Using UPET with PET-MAD-S 1.6, the volume per atom, shear modulus and formation energy of 10 crystals that contain bromine were calculated, and they are listed in the following table. The mean atomic mass in the table is not a calculated result but follows directly from the formula.

| crystal | structure | volume per atom (Å³) | shear modulus (GPa) | formation energy (eV/atom) | mean atomic mass (u) |
|---|---|---|---|---|---|
| Hg2PBr | R3m | 29.799 | 11 | -0.1808 | 128.0 |
| CsTlBr2 | P-3m1 | 42.543 | 6 | -1.5807 | 124.3 |
| CsKPb2Br6 | Amm2 | 39.689 | 7 | -1.5738 | 106.6 |
| Cu3I2Br | Cm | 25.667 | 14 | -0.3408 | 87.4 |
| RbBr2F | P4/mmm | 29.945 | 6 | -1.5899 | 66.1 |
| SrCaPBr | P4/mmm | 28.527 | 34 | -1.7032 | 59.6 |
| Na4MgTe2BrCl | I4mm | 26.332 | 16 | -1.3796 | 54.1 |
| Li4AgBr5 | I4/mmm | 21.603 | 16 | -1.5791 | 53.5 |
| NaBr | NiAs type | 27.058 | 10 | -1.8381 | 51.4 |
| Sc2PBr | P4/mmm | 18.663 | 19 | -1.0597 | 50.2 |

Taking the 3 crystals that contain phosphorus separately, their mean shear modulus is 21 GPa, compared with 11 GPa for the remaining crystals. The volume per atom and the shear modulus tend to move in opposite directions: a larger volume per atom usually goes with a lower shear modulus. The tendency does not hold for SrCaPBr and Cu3I2Br. Although the volume per atom of SrCaPBr is larger (28.527 Å³ against 25.667 Å³), its shear modulus is higher (34 GPa against 14 GPa).

Not all of these crystals are known to be makeable, since some exist only on paper, and calculations of this kind do not settle the question.